**The minimum direct gap, electron affinity and ionisation energy of films that contain tellurium**

We have now completed PW91 calculations in SIESTA for 7 films that contain tellurium, and the table below gives the resulting minimum direct gap, electron affinity and ionisation energy for each of them. We took the crystal structures as relaxed earlier with PBEsol.

```
crystal            crystal structure   film  minimum direct gap (eV)  electron affinity (eV)  ionisation energy (eV)
Ca2Ge2Te3Se3(010)                 Cm  7.2 Å                    0.544                     4.3                   4.836
Pb5Te2Se2S(11-20)                R3m  6.6 Å                    0.739                     3.9                   4.463
PtTeSe(11-20)                   P3m1  3.9 Å                    0.739                     4.1                   4.280
Pb5TeSeS3(11-20)                 R3m  6.4 Å                    0.833                     3.8                   4.423
RbHfAgTe3(010)                P2_1/m  8.3 Å                    1.276                     3.3                   4.465
Cd4HgTe5(11-20)                  R3m  6.9 Å                    1.571                     3.5                   5.091
Mg3HgTe3S(11-20)                P3m1  8.9 Å                    2.023                     3.4                   5.423
```

The largest minimum direct gap in the table belongs to Mg3HgTe3S(11-20) (2.023 eV), and the smallest to Ca2Ge2Te3Se3(010) (0.544 eV). There is a general tendency for the minimum direct gap to be smaller where the electron affinity is larger, even if not every crystal follows it. The comparison between Cd4HgTe5(11-20) and RbHfAgTe3(010) runs the other way. Although the electron affinity of Cd4HgTe5(11-20) is larger, at 3.5 eV against 3.3 eV, its minimum direct gap is larger, at 1.571 eV against 1.276 eV.